## Fermi velocity and density of crystals that contain hafnium

Listed below are the Fermi velocity and density of 9 crystals that contain hafnium. All values were calculated with PBE using SIESTA.

| crystal | structure | mean Fermi velocity (×10⁵ m/s) | density (g/cm³) |
|---|---|---|---|
| HfTi | CsCl type | 2.891 | 9.5 |
| HfNbSiC | R3m | 3.400 | 8.6 |
| HfTi | R-3m | 3.609 | 9.4 |
| HfCd | P4/nmm | 4.294 | 11.1 |
| HfNbN2 | P-6m2 | 4.562 | 11.0 |
| HfIr3 | Cu3Au type | 4.851 | 20.1 |
| HfNbC2 | R-3m | 6.256 | 10.3 |
| Hf2CO | R-3m | 6.894 | 12.8 |
| HfTaC2 | R-3m | 7.407 | 13.4 |

The density ranges from 8.6 g/cm³ for HfNbSiC to 20.1 g/cm³ for HfIr3. A tendency is seen for the density to be higher in crystals whose Fermi velocity is higher. This does not hold for HfNbC2 and HfCd. The Fermi velocity of HfNbC2 is higher, 6.256 ×10⁵ m/s against 4.294 ×10⁵ m/s, while its density is lower, 10.3 g/cm³ against 11.1 g/cm³. Hf2CO and HfIr3 also run counter to the tendency, since for Hf2CO a higher Fermi velocity (6.894 ×10⁵ m/s vs. 4.851 ×10⁵ m/s for HfIr3) is accompanied by a lower density (12.8 g/cm³ vs. 20.1 g/cm³ for HfIr3).